The work function and density of states near the Fermi level shown here for 10 films that contain tungsten were obtained by calculation, with PBE+rVV10L as the method and VASP 6.6.1 as the program. For the structures themselves we relied on a previous relaxation with PBEsol.

```json
[
  {"crystal": "W3Mo2(110)", "crystal structure": "C2/m", "film": "4.2 Å", "work function (eV)": 4.36, "DOS within 0.2 eV of the Fermi level (states/eV per atom)": 1.024},
  {"crystal": "WMo(110)", "crystal structure": "Cmme", "film": "7.7 Å", "work function (eV)": 4.42, "DOS within 0.2 eV of the Fermi level (states/eV per atom)": 0.909},
  {"crystal": "Ag2W11(001)", "crystal structure": "–", "film": "8 Å, Ag at the surface", "work function (eV)": 4.39, "DOS within 0.2 eV of the Fermi level (states/eV per atom)": 0.900},
  {"crystal": "W11Mo2(001)", "crystal structure": "–", "film": "8 Å, Mo at the surface", "work function (eV)": 4.37, "DOS within 0.2 eV of the Fermi level (states/eV per atom)": 0.813},
  {"crystal": "VWSi4(010)", "crystal structure": "Cmmm", "film": "11.7 Å", "work function (eV)": 4.40, "DOS within 0.2 eV of the Fermi level (states/eV per atom)": 0.590},
  {"crystal": "In2W11(001)", "crystal structure": "–", "film": "8 Å, In at the surface", "work function (eV)": 4.53, "DOS within 0.2 eV of the Fermi level (states/eV per atom)": 0.574},
  {"crystal": "WN(11-20)", "crystal structure": "WC type", "film": "9.9 Å", "work function (eV)": 4.54, "DOS within 0.2 eV of the Fermi level (states/eV per atom)": 0.456},
  {"crystal": "WMoN2(10-10)", "crystal structure": "P-3m1", "film": "9.8 Å", "work function (eV)": 4.52, "DOS within 0.2 eV of the Fermi level (states/eV per atom)": 0.454},
  {"crystal": "WP2(100)", "crystal structure": "C2/m", "film": "14.8 Å", "work function (eV)": 4.66, "DOS within 0.2 eV of the Fermi level (states/eV per atom)": 0.420},
  {"crystal": "WSiC2(11-20)", "crystal structure": "R3m", "film": "9.3 Å", "work function (eV)": 4.71, "DOS within 0.2 eV of the Fermi level (states/eV per atom)": 0.402}
]
```

The largest work function in the table belongs to WSiC2(11-20), at 4.71 eV, and the smallest to W3Mo2(110), at 4.36 eV. The density of states near the Fermi level and the work function tend to run against each other. Where the density of states near the Fermi level is higher, the work function is mostly smaller. The tendency does not always hold. For WMo(110) the density of states near the Fermi level is 0.909 states/eV per atom, for W11Mo2(001) it is 0.813 states/eV per atom. The work function of WMo(110) is 4.42 eV, which is larger than the 4.37 eV of W11Mo2(001). Among the crystals, 4 contain molybdenum. Their mean work function is 4.42 eV, whereas that of the others is 4.54 eV.